## A look at films with (110) faces that contain cobalt through their surface energy and mean nearest-neighbour distance

What follows is a table of 13 films with (110) faces that contain cobalt. For each, the surface energy and mean nearest-neighbour distance come from calculations with PET-OMat-S, carried out in UPET.

| crystal | crystal structure | film | surface energy (J/m²) | mean nearest-neighbour distance (Å) |
|---|---|---|---|---|
| Mn2CoPd(110) | P4/mmm | 8.3 Å | 1.81 | 2.51 |
| TiCo(110) | CsCl type | 6.2 Å | 1.76 | 2.49 |
| Na2FeCoF6(110) | C2/m | 8.9 Å | 0.62 | 2.05 |
| Al2CoRh(110) | P4/mmm | 8.3 Å | 1.90 | 2.47 |
| TaCoSb(110) | half-Heusler | 10.5 Å | 0.90 | 2.51 |
| FeCoNiPt(110) | Pmm2 | 4.2 Å | 1.77 | 2.46 |
| MnCoB4(110) | Pmm2 | 9.4 Å | 2.09 | 1.82 |
| GaCo(110) | CsCl type | 8.2 Å | 1.34 | 2.46 |
| Al2CoRu(110) | P4/mmm | 8.2 Å | 2.09 | 2.49 |
| HfCo(110) | CsCl type | 11.2 Å | 1.52 | 2.65 |
| Ta2CoMo(110) | Heusler | 6.6 Å | 2.36 | 2.65 |
| Al4CoPtRu2(110) | P4/mmm | 4.2 Å | 1.94 | 2.52 |
| MnFeCoPt(110) | P4mm | 4.0 Å | 1.90 | 2.46 |

In this table, the surface energy and the mean nearest-neighbour distance show no clear relation to each other. The surface energy ranges from 0.62 J/m² for Na2FeCoF6(110) up to 2.36 J/m² for Ta2CoMo(110).